The table below lists the density, transverse speed of sound, bulk modulus and Young's modulus of 18 crystals that contain carbon, all calculated with PET-OMAD-S in UPET 0.3.1.

| crystal | density (g/cm³) | transverse speed of sound (km/s) | bulk modulus (GPa) | Young's modulus (GPa) |
|---|---|---|---|---|
| KC (I4_1/acd) | 1.7 | 2.19 | 19.67 | 21 |
| Cs3RbPd2C4 (Cm) | 4.5 | 1.63 | 31.99 | 32 |
| CaMg2C3N6 (C2/m) | 2.4 | 3.42 | 88.48 | 77 |
| Si9SnC2 (Cm) | 3.3 | 2.72 | 97.59 | 67 |
| Sc2AlC2 (I4/mmm) | 3.5 | 5.32 | 126.72 | 234 |
| NbSiC2 (R3m) | 4.9 | 3.96 | 196.35 | 206 |
| Nb4AlRuC2 (P-3m1) | 7.8 | 3.47 | 197.00 | 243 |
| TaSi3C4 (Cm) | 6.1 | 4.34 | 207.54 | 292 |
| ScTaC2 (R-3m) | 9.1 | 4.32 | 225.28 | 406 |
| WSiC2 (Pm) | 8.5 | 3.20 | 226.90 | 230 |
| Zr2Hf2CN3 (Cm) | 10.4 | 3.80 | 241.72 | 374 |
| Zr3Hf5C2N6 (Pm) | 11.3 | 3.67 | 245.97 | 378 |
| Hf5C2N3 (R-3m) | 13.6 | 3.50 | 248.98 | 409 |
| TaVMoC2 (R3m) | 10.4 | 3.24 | 258.06 | 287 |
| Ti3CN2 (C2/m) | 5.4 | 5.84 | 272.42 | 450 |
| Ta2NbC3 (C2/m) | 12.4 | 3.48 | 297.52 | 385 |
| W2C (CdI2 type) | 17.0 | 2.59 | 310.50 | 306 |
| TaMo2CN2 (P-6m2) | 11.2 | 4.20 | 337.85 | 496 |

On the whole, the bulk modulus is higher where the density is higher, although this is a tendency and not a strict rule. One exception: ScTaC2 has a higher density than Ti3CN2 (9.1 g/cm³ against 5.4 g/cm³), while its bulk modulus is lower (225.28 GPa against 272.42 GPa). The same kind of exception appears with Hf5C2N3 and TaMo2CN2. Here Hf5C2N3 is the one with the higher density, 13.6 g/cm³ as opposed to 11.2 g/cm³, yet the bulk modulus of Hf5C2N3, 248.98 GPa, is lower than the 337.85 GPa found for TaMo2CN2. The density ranges from 1.7 g/cm³ for KC up to 17.0 g/cm³ for W2C. It should be remembered that not all of these crystals are known to be makeable. Calculations of this kind cannot settle that, and some exist only on paper.